# Results for indium-doped crystals: maximum gap near the Fermi level and substitution energy

The table below lists the maximum gap near the Fermi level and substitution energy of 21 indium-doped crystals, which we calculate with r2SCAN in the unnamed code.

| crystal | crystal structure | defect | max. gap near the Fermi level (eV) | substitution energy (eV) |
|---|---|---|---|---|
| MgGa2O4 | Imma | In-doped, cell of 56 atoms | 3.300 | 1.042 |
| BeSiN2 | Pna2_1 | In-doped, cell of 32 atoms | 5.294 | 6.721 |
| BiVO4 | I4_1/a | In-doped, cell of 24 atoms | 2.239 | -0.457 |
| Ba2ZnAsN | P2_1/m | In-doped, cell of 40 atoms | 0.700 | 0.914 |
| Cd4Te3Se | Pm | In-doped, cell of 32 atoms | 0.618 | 0.895 |
| GaP | R-3m | In-doped, cell of 52 atoms | 1.012 | 0.466 |
| Pb3O4 | Pbam | In-doped, cell of 28 atoms | 1.145 | -0.762 |
| MgGa2SiN4 | I-42m | In-doped, cell of 40 atoms | 3.101 | 1.405 |
| SiS2 | I-42d | In-doped, cell of 48 atoms | 3.435 | 1.871 |
| Si2N2O | Cmc2_1 | In-doped, cell of 40 atoms | 4.849 | 6.361 |
| MgZnSiO4 | Imma | In-doped, cell of 56 atoms | 3.281 | 4.500 |
| ZnAlGaO4 | Imma | In-doped, cell of 28 atoms | 3.105 | 2.443 |
| ZrHf3O8 | P-42m | In-doped, cell of 48 atoms | 4.893 | 8.252 |
| Mg5Zn2O7 | C2/m | In-doped, cell of 42 atoms | 3.281 | 2.692 |
| MgSiO3 | Cmcm | In-doped, cell of 60 atoms | 5.377 | 6.618 |
| CuBC4N4 | P-43m | In-doped, cell of 40 atoms | 2.491 | 4.659 |
| MgZnO2 | P4/mmm | In-doped, cell of 32 atoms | 1.926 | 4.872 |
| Si3GeSn2N8 | Pm | In-doped, cell of 28 atoms | 2.480 | 1.586 |
| BeCdGe2As4 | I-4 | In-doped, cell of 40 atoms | 0.601 | 0.332 |
| MgCu2SiS4 | Pmn2_1 | In-doped, cell of 32 atoms | 2.055 | 0.878 |
| MoSiSn | P3_212 | In-doped, cell of 27 atoms | 0.256 | -0.082 |

The table shows a general tendency for the substitution energy to increase along with the maximum gap near the Fermi level, although not in every case. The tendency does not hold for In-doped MgGa2O4 and In-doped MgZnO2. With 3.300 eV against 1.926 eV, In-doped MgGa2O4 has the larger maximum gap near the Fermi level, yet its substitution energy is lower: 1.042 eV against 4.872 eV. The same happens for In-doped BiVO4 and In-doped Ba2ZnAsN. Here In-doped BiVO4 has the larger maximum gap near the Fermi level of the two, 2.239 eV against 0.700 eV for In-doped Ba2ZnAsN, and yet its substitution energy is lower, at -0.457 eV compared with 0.914 eV. In-doped MgSiO3 has the largest maximum gap near the Fermi level in the table, 5.377 eV, and In-doped MoSiSn has the smallest, 0.256 eV.

The energies given are for neutral defects whose atoms are exchanged with the pure elements.